A computational survey of band gap and effective electron mass in crystals that contain bismuth

We report the band gap and effective electron mass of 8 crystals that contain bismuth, calculated at the rVV10 level with VASP 6.6.1. The mean atomic mass is not a calculated quantity but follows directly from the chemical formula.

\begin{tabular}{lrrrr}
\hline
crystal & structure & mean atomic mass (u) & band gap (eV) & electron mass (mₑ) \\
\hline
SiBiTe3 & R-3 & 124.0 & 0.435 & 0.100 \\
GeBi2Te4 & R-3m & 143.0 & 0.492 & 0.123 \\
Ge2BiSbTe5 & P3m1 & 123.8 & 0.454 & 0.139 \\
GeBi2Sb2S7 & P3m1 & 79.9 & 0.457 & 0.219 \\
ScBiSb2Te6 & Cm & 126.3 & 0.560 & 0.350 \\
TaPb2BiO6 & Pmm2 & 90.0 & 1.230 & 0.525 \\
Bi4Se3S3 & Pm & 116.9 & 1.049 & 0.576 \\
NbSn2BiO6 & Pmm2 & 63.5 & 1.523 & 0.607 \\
\hline
\end{tabular}

A larger effective electron mass is, for the most part, accompanied by a larger band gap. Ge2BiSbTe5 and GeBi2Te4 run counter to this tendency. The effective electron mass of Ge2BiSbTe5 (0.139 mₑ) exceeds that of GeBi2Te4 (0.123 mₑ), whereas the band gap of Ge2BiSbTe5 (0.454 eV) is smaller than that of GeBi2Te4 (0.492 eV). A mean band gap of 0.485 eV is obtained for the 4 crystals that contain tellurium, as opposed to 1.065 eV for the rest of the set.